I ran PBE calculations in VASP for 15 crystals of two elements. The table gives the resulting density, formation energy and volume per atom for each of them.

```
crystal	density (g/cm³)	formation energy (eV/atom)	volume per atom (Å³)
Sr2N (R-3m)	3.493	-0.552	29.991
In2Se3 (Ia-3)	5.574	-0.444	27.795
NiSn4 (Ccce)	7.555	-0.097	23.452
CrSb2 (Pnn2)	7.093	0.047	23.061
Si3Ge13 (P3m1)	4.630	0.020	23.052
NbP (zinc blende)	4.737	-0.079	21.712
ErS (rock salt)	7.664	-2.130	21.594
TaGe3 (Pm-3n)	9.532	0.245	17.370
Al2Si (CdI2 type)	2.898	0.147	15.670
HfRh3 (Cu3Au type)	13.230	-0.747	15.287
NbFe3 (Fm-3m)	8.449	-0.071	12.796
Ni7Au (P4/mmm)	10.684	0.057	11.808
Fe2Re (P6_3/mmc)	13.970	-0.010	11.803
Co3Cu2 (Immm)	8.911	0.102	11.326
Ru2B3 (P6_3/mmc)	8.242	-0.332	9.452
```

Crystals with a larger volume per atom mostly have a lower density. There are exceptions, such as NiSn4 and Al2Si: NiSn4 has the larger volume per atom (23.452 Å³ against 15.670 Å³), yet its density is higher (7.555 g/cm³ against 2.898 g/cm³). In NiSn4 each atom has more room than in Al2Si, yet NiSn4 is denser. The heavier average atom accounts for this: 106.71 u against 27.35 u, and density is simply mean atomic mass over volume per atom. Of all entries, Fe2Re has the highest density, at 13.970 g/cm³, and Al2Si the lowest, at 2.898 g/cm³.